The table below gives the change in volume per atom, distance to the site's neighbours and density of states near the Fermi level of 12 silver-doped crystals. All values were obtained from PBEsol calculations carried out in the unnamed code.

| crystal | crystal structure | defect | change in volume (%) | mean distance to neighbours (Å) | DOS within 0.4 eV of the Fermi level (states/eV per atom) |
|---|---|---|---|---|---|
| NiB | Cmcm | Ag-doped, cell of 24 atoms | 3.9 | 2.28 | 0.34 |
| CoSi2 | fluorite | Ag-doped, cell of 24 atoms | 3.8 | 2.50 | 0.28 |
| ZnAl4Ni | I422 | Ag-doped, cell of 24 atoms | 1.4 | 2.58 | 0.39 |
| InNi | P6/mmm | Ag-doped, cell of 36 atoms | -0.3 | 2.61 | 0.58 |
| Cu3Ge | P6_3/mmc | Ag-doped, cell of 24 atoms | 2.3 | 2.66 | 0.27 |
| AlPt | P2_13 | Ag-doped, cell of 32 atoms | 0.6 | 2.67 | 0.13 |
| Cu3SbTe4 | I-42m | Ag-doped, cell of 32 atoms | 1.3 | 2.70 | 0.41 |
| Rh3W | P6_3/mmc | Ag-doped, cell of 24 atoms | 0.8 | 2.73 | 0.70 |
| MgPd2Pt5 | I4/mmm | Ag-doped, cell of 32 atoms | 0.4 | 2.78 | 0.92 |
| InPd | CsCl type | Ag-doped, cell of 32 atoms | -0.7 | 2.87 | 0.34 |
| Bi | R-3m | Ag-doped, cell of 32 atoms | -3.3 | 3.01 | 0.37 |
| Ba3LaAs2 | Immm | Ag-doped, cell of 30 atoms | 1.2 | 3.49 | 0.90 |

At 3.9 %, the change in volume per atom of Ag-doped NiB is the largest in the set. The smallest value, -3.3 %, belongs to Ag-doped Bi. In general, the change in volume per atom tends to be smaller where the distance to the site's neighbours is larger. This tendency is not without exceptions. Ag-doped Ba3LaAs2 has a larger distance to the site's neighbours than Ag-doped InNi (3.49 Å against 2.61 Å), yet its change in volume per atom is larger (1.2 % against -0.3 %).